## Computed band gap and density for crystals of three elements

The table below lists the band gap and density of 14 crystals of three elements, all calculated with r2SCAN+D3(BJ)-ATM in the unnamed plane-wave code.

```
crystal  structure  band gap (eV)  density (g/cm³)
Ta2SeS       P-6m2          0.000           12.086
GdZnTl    P6_3/mmc          0.000           10.326
LaAuSn      P6_3mc          0.000            9.674
Nb4CN3       P-3m1          0.000            8.045
SrCdO2      P4/mmm          0.610            6.450
MgGeBi2      I-42d          0.000            6.306
ZnCdSe2      P-4m2          1.339            5.503
GaInTe2      P-6m2          0.677            5.465
Zn2SeS       P-4m2          2.212            4.811
KNbO3          R-3          4.433            3.975
Ge3SnS8      I-42m          1.373            3.520
AlB3N4        Imm2          2.996            2.296
Li2ClF      P4/mmm          7.298            2.249
TeH6C8        P2_1          2.210            2.131
```

A larger band gap mostly comes with a lower density in this table, though not in every case. Counterexample: KNbO3, band gap 4.433 eV, density 3.975 g/cm³, against TeH6C8, band gap 2.210 eV, density 2.131 g/cm³. The band gap is larger for KNbO3, the density higher. The highest density in the table belongs to Ta2SeS (12.086 g/cm³). The lowest density belongs to TeH6C8 (2.131 g/cm³).